**Results for crystals that contain nitrogen, Poisson's ratio and longitudinal speed of sound**

All 9 crystals that contain nitrogen in the table were run through UPET with PET-OMat-S to obtain their Poisson's ratio and longitudinal speed of sound.

| crystal | structure | Poisson's ratio | longitudinal speed of sound (km/s) |
|---|---|---|---|
| Cu6Br3N | Fm-3m | 0.449 | 3.21 |
| Ho3YN4 | Pm-3m | 0.188 | 5.94 |
| ZrHfN2 | Pmmn | 0.249 | 6.43 |
| Zr2Hf2CN3 | R-3m | 0.241 | 6.47 |
| HfNbN2 | Pmmn | 0.269 | 6.70 |
| ScAl3In2N6 | P31m | 0.289 | 7.29 |
| AlMo2N3 | R32 | 0.334 | 7.75 |
| TaNb7N8 | P-6m2 | 0.271 | 7.92 |
| ScAl2Ga3N6 | P31m | 0.269 | 7.97 |

Looking down the Poisson's ratio column, the values run from 0.188 for Ho3YN4 to 0.449 for Cu6Br3N. No clear relation between longitudinal speed of sound and Poisson's ratio shows up in this table.